The table below lists the density of states near the Fermi level, density and volume per atom of 11 crystals that contain nitrogen, and every value in it was calculated with PBEsol in VASP.

| crystal | structure | DOS within 0.2 eV of the Fermi level (states/eV per atom) | density (g/cm³) | volume per atom (Å³) |
|---|---|---|---|---|
| Ta2V2CrN5 | P3m1 | 0.2 | 10.494 | 9.269 |
| TaNbVN3 | P3m1 | 0.6 | 10.360 | 9.799 |
| NbV2N3 | P-6 | 0.3 | 6.628 | 9.888 |
| Hf2Ti2NbN5 | Cm | 0.3 | 9.796 | 10.436 |
| Mn6ZnAgN2 | P4/mmm | 0.8 | 8.076 | 10.915 |
| Zr2HfAlN4 | I-4m2 | 0.2 | 8.350 | 11.036 |
| Zr3HfCN3 | R3m | 0.3 | 8.800 | 11.940 |
| Al5AsP2N2 | R3m | 0.1 | 3.016 | 16.503 |
| Ga2In2AsN3 | Pm | 0.1 | 5.656 | 17.837 |
| Al4SbP2N | Pmm2 | 0.1 | 3.389 | 18.721 |
| Zn4SbBr2N | I-4m2 | 0.3 | 6.044 | 19.133 |

There is a clear inverse trend between the density and the volume per atom. On the whole, the crystals with a higher density show a smaller volume per atom. The comparison of Zr3HfCN3 with NbV2N3 goes against the trend. Although Zr3HfCN3 has the higher density of the two, 8.800 g/cm³ rather than 6.628 g/cm³, its volume per atom is larger: 11.940 Å³ against 9.888 Å³.

Although Zr3HfCN3 has the larger volume per atom, it is the denser of the two. This is because its atoms are heavier on average, at 63.27 u against 39.47 u for NbV2N3, and density is the mean atomic mass divided by the volume per atom. The tendency also fails for Zn4SbBr2N compared with Al5AsP2N2. Here Zn4SbBr2N is the crystal with the higher density (6.044 g/cm³ versus 3.016 g/cm³), and still its volume per atom is larger, since it comes to 19.133 Å³, whereas Al5AsP2N2 has 16.503 Å³. The atoms of Zn4SbBr2N take up more room than those of Al5AsP2N2, yet Zn4SbBr2N is denser. The explanation lies in the mass: on average an atom of Zn4SbBr2N weighs 69.64 u, while for Al5AsP2N2 the figure is 29.98 u, and since density is mean atomic mass over volume per atom, the heavier atoms win. Among the crystals listed, 3 contain aluminium. Their density averages 4.918 g/cm³, compared with 8.232 g/cm³ for the others. If we sort the table by density, Ta2V2CrN5 comes out on top with 10.494 g/cm³, and Al5AsP2N2 sits at the bottom with 3.016 g/cm³.